**Films with (100) faces: density of states near the Fermi level and work function**

We calculate the density of states near the Fermi level and work function of 8 films with (100) faces with optB86b-vdW in VASP and collect the values in the table below. We take the crystal structures from an earlier relaxation with PBEsol.

```
crystal          crystal structure                    film  DOS within 0.2 eV of the Fermi level (states/eV per atom)  work function (eV)
La2Al6NiCu(100)                  –  8 Å, Ni at the surface                                                      0.693                4.01
TiNbSi2(100)                     –  7 Å, Nb at the surface                                                      0.662                4.02
Sn(100)                   I4_1/amd                   8.7 Å                                                      0.567                4.32
TiSi(100)                     Pnma                  12.9 Å                                                      0.544                3.16
NiRhAs(100)                 P4/nmm                  12.4 Å                                                      0.445                5.04
ZrPtSi2(100)                Pmn2_1                   8.1 Å                                                      0.387                4.30
SiC(100)                      Ama2                   5.7 Å                                                      0.345                4.73
PtSi(100)                     Pnma                  11.2 Å                                                      0.284                5.14
```

Of all entries, PtSi(100) reaches the largest work function (5.14 eV), while TiSi(100) stays at the smallest (3.16 eV). The table shows a tendency for the work function to decrease as the density of states near the Fermi level increases. TiNbSi2(100) breaks the pattern relative to TiSi(100). Its density of states near the Fermi level is higher (0.662 states/eV per atom against 0.544 states/eV per atom), and still its work function is larger (4.02 eV against 3.16 eV).